**Table of band gap, formation energy and net spin moment per atom for crystals that contain fluorine**

This table gives the band gap, formation energy and net spin moment per atom of 10 crystals that contain fluorine. The values come from r2SCAN calculations run in VASP. Unlike the other columns, the mean atomic mass is fixed by the formula.

\begin{tabular}{lrrrrr}
\hline
crystal & structure & band gap (eV) & formation energy (eV/atom) & net moment per atom (μB) & mean atomic mass (u) \\
\hline
CaFeSbF & P4/nmm & 0.0 & -1.779 & 0.7 & 59 \\
KNaNiF4 & I4mm & 3.4 & -2.683 & 0.0 & 28 \\
KIn2MoF6 & Fm-3m & 0.9 & -2.333 & 0.3 & 48 \\
MnNiF6 & R-3 & 1.9 & -2.525 & 0.6 & 28 \\
CoPtF6 & R-3 & 1.4 & -1.841 & 0.4 & 46 \\
NiHgF3 & cubic perovskite & 0.0 & -1.679 & 0.5 & 63 \\
MoBiF6 & R-3 & 2.2 & -2.561 & 0.4 & 52 \\
Mg3CoF8 & C2/m & 1.9 & -3.475 & 0.2 & 24 \\
MnPbSbF & P4/nmm & 0.3 & -1.035 & 0.0 & 101 \\
MgZnCo2F10 & C2 & 1.2 & -2.582 & 0.6 & 28 \\
\hline
\end{tabular}

The formation energy mostly falls as the band gap rises. Crystals with a larger band gap usually show a lower formation energy. MnNiF6 and MgZnCo2F10 form an exception. The band gap of MnNiF6 is 1.9 eV, against 1.2 eV for MgZnCo2F10. The formation energy of MnNiF6 is −2.525 eV/atom, which is higher than the −2.582 eV/atom of MgZnCo2F10.